Using PBEsol in GPAW, we obtained the density and minimum direct gap of 14 crystals of space group Cmmm. The table shows them.

<table>
<tr><th>crystal</th><th>density (g/cm³)</th><th>minimum direct gap (eV)</th></tr>
<tr><td>MgZnF4</td><td>4.1</td><td>4.84</td></tr>
<tr><td>K6ICl5</td><td>2.3</td><td>4.51</td></tr>
<tr><td>K2Ca2BrCl5</td><td>2.2</td><td>4.47</td></tr>
<tr><td>Ba2SrHf3O9</td><td>8.1</td><td>3.75</td></tr>
<tr><td>ZrHf3O8</td><td>9.7</td><td>3.47</td></tr>
<tr><td>Ba2SrZr3O9</td><td>6.0</td><td>3.39</td></tr>
<tr><td>HfSi3O8</td><td>6.0</td><td>3.28</td></tr>
<tr><td>Nb2O5</td><td>4.6</td><td>2.15</td></tr>
<tr><td>Ba3Ti2PbO9</td><td>7.0</td><td>1.95</td></tr>
<tr><td>Ba2SrTi3O9</td><td>5.8</td><td>1.94</td></tr>
<tr><td>TaAlO4</td><td>7.2</td><td>1.82</td></tr>
<tr><td>TiSnO4</td><td>5.7</td><td>1.73</td></tr>
<tr><td>InTl2I3</td><td>7.2</td><td>1.21</td></tr>
<tr><td>Cs2Ge2BrCl5</td><td>3.8</td><td>0.46</td></tr>
</table>

Minimum direct gap and density vary without a clear pattern across the table.